Below are calculated values of the band gap and volume per atom for 8 crystals that contain oxygen. The method is PBEsol, and the program is VASP 6.6.1.

```
crystal        structure  band gap (eV)  volume per atom (Å³)
NiP2O6             P-31m          1.231                   8.4
Mg4SO3             Pm-3m          3.710                  11.7
Na2InH4O4F        P4/nmm          3.167                  12.5
LaY2ScO6              Cm          3.718                  13.4
ZrNbPb2O6           P4mm          0.000                  13.9
Li4S3O              P3m1          0.461                  13.9
K2O         antifluorite          1.847                  21.3
Hf3GeO8               P3          4.649                  26.6
```

Knowing the volume per atom of a crystal here says little about its band gap.